Films that contain phosphorus, computed surface energy and ionisation energy

For 10 films that contain phosphorus, surface energy and ionisation energy were computed. The method was PBEsol, and the program was VASP. The table shows the results.

```
crystal           crystal structure    film  surface energy (J/m²)  ionisation energy (eV)
Al2InP3(010)                   Imm2  17.8 Å                   0.98                    5.50
Al3Ga2As4P(100)               I-4m2   8.0 Å                   0.78                    5.25
AlIn2AsP2(11-20)               P3m1   4.1 Å                   0.55                    5.51
AlIn3As2P2(010)                  Cm   4.1 Å                   0.54                    5.37
AsP(11-20)                      R3m  12.7 Å                   0.67                    4.81
In3As2P(100)                  I-4m2   4.3 Å                   0.49                    5.14
Hg2PBr(11-20)                   R3m   6.4 Å                   0.12                    5.68
TaPO5(100)                   P4/nmm   6.5 Å                   1.21                    8.03
In5Sb2P3(100)                 I-4m2   6.5 Å                   0.57                    4.66
GaP(11-20)                 wurtzite  15.3 Å                   0.79                    5.27
```

No clear link between the ionisation energy and the surface energy appears here. The surface energy is highest for TaPO5(100) (1.21 J/m²) and lowest for Hg2PBr(11-20) (0.12 J/m²).